## A comparison of volume per atom and density across crystals of two elements

Listed below are 15 crystals of two elements, each with its volume per atom and density, all calculated with PBE as implemented in VASP.

| crystal | volume per atom (Å³) | density (g/cm³) |
|---|---|---|
| KNa3 (Fm-3m) | 44.47 | 1.009 |
| CaGa4 (C2/m) | 20.72 | 5.112 |
| ScNb (P-6m2) | 21.32 | 5.369 |
| Ge9Pb (Imm2) | 25.58 | 5.588 |
| Cr3Se4 (C2/m) | 20.00 | 5.597 |
| ErAl2 (cubic Laves) | 20.24 | 6.051 |
| ZnGa (Fmm2) | 18.12 | 6.190 |
| NbP (WC type) | 16.01 | 6.423 |
| CuGe (P6/mmm) | 16.31 | 6.934 |
| MoP (I4_1md) | 14.57 | 7.234 |
| AuO2 (Fd-3m) | 16.74 | 7.572 |
| MgTa (CsCl type) | 18.63 | 9.149 |
| WP (I4_1md) | 14.68 | 12.152 |
| Pt2Si (P-62m) | 14.86 | 15.575 |
| Au3Pd (Pmmn) | 17.25 | 16.778 |

Crystals with a higher density tend, on the whole, to have a smaller volume per atom. Au3Pd departs from this trend. Its density is higher than that of MoP (16.778 g/cm³ against 7.234 g/cm³), yet its volume per atom is larger (17.25 Å³ against 14.57 Å³). Although Au3Pd has the larger volume per atom, it is the denser of the two, because its atoms are heavier on average: 174.3 u against 63.5 u for MoP. Since density is the mean atomic mass divided by the volume per atom, this accounts for the difference entirely. Of the crystals listed, KNa3 has the largest volume per atom, at 44.47 Å³, and MoP the smallest volume per atom, at 14.57 Å³.